Computed shear modulus, minimum optical phonon frequency, transverse speed of sound and band gap of crystals of space group C2/m

I calculated the shear modulus, minimum optical phonon frequency, transverse speed of sound and band gap of 14 crystals of space group C2/m with PBEsol, using the unnamed plane-wave code, and collected the results in the following table.

```
crystal     shear modulus (GPa)  min. optical phonon at Γ (cm⁻¹)  transverse speed of sound (km/s)  band gap (eV)
Ti2CrN3                  183.31                            123.8                              5.59            0.0
TiMo6                    105.50                            122.2                              3.30            0.0
Nb2Mo3                    97.26                            150.8                              3.15            0.0
Ce3HfO8                   85.15                             44.0                              3.25            2.0
Ce3ZrO8                   84.35                             53.2                              3.46            2.0
GaInCu2O4                 47.90                             94.9                              2.74            0.5
Y2C3N6                    45.37                            108.9                              3.55            2.4
Ba6NO3F2                  31.32                             67.1                              2.27            0.0
Pb7Te2S5                  29.44                             21.7                              1.92            0.2
Sc2Se3                    27.48                             58.6                              2.43            0.6
NaBiO3                    23.87                             94.8                              1.98            1.2
Cs2BiSbTe4                15.13                             42.5                              1.60            0.8
LiCu7O4                    8.14                             35.3                              1.19            0.9
Cs2CuAgO2                  5.87                             21.2                              1.11            1.2
```

When the crystals were compared, those with a higher transverse speed of sound mostly also had a higher shear modulus. An exception to this was Y2C3N6: its transverse speed of sound (3.55 km/s) was higher than that of Nb2Mo3 (3.15 km/s), but its shear modulus (45.37 GPa) was lower than that of Nb2Mo3 (97.26 GPa). At the top end, the shear modulus of Ti2CrN3 was 183.31 GPa. At the bottom end was Cs2CuAgO2, with a shear modulus of 5.87 GPa.